### Calculated values of distance to the site's neighbours and change in volume per atom for point defects in crystals that contain oxygen

Here we gather the calculated distance to the site's neighbours and change in volume per atom of 6 point defects in crystals that contain oxygen. Every value was obtained with PET-OMat-S+D3(BJ) using UPET.

| crystal | crystal structure | defect | mean distance to neighbours (Å) | change in volume (%) |
|---|---|---|---|---|
| BaSrTi2O6 | Amm2 | 16.7% N | 1.96 | 0.942 |
| LaCuO2 | R-3m | 12.5% Cd | 1.99 | 1.238 |
| MnO2 | P4_2nm | Cl-doped, cell of 36 atoms | 2.21 | 4.015 |
| Mg3ZnO4 | Pm-3m | Ag-doped, cell of 32 atoms | 2.24 | 2.210 |
| Zr3GeO8 | Cmmm | Cl-doped, cell of 24 atoms | 2.50 | 4.026 |
| YScO3 | R3c | 8.33% Cl | 2.65 | 6.421 |

Crystals with a larger change in volume per atom tend to have a larger distance to the site's neighbours as well, although this is a tendency rather than a strict rule. A counterexample is provided by Cl-doped MnO2, whose change in volume per atom of 4.015 % is larger than the 2.210 % of Ag-doped Mg3ZnO4, while its distance to the site's neighbours (2.21 Å) is nevertheless smaller than the 2.24 Å of Ag-doped Mg3ZnO4.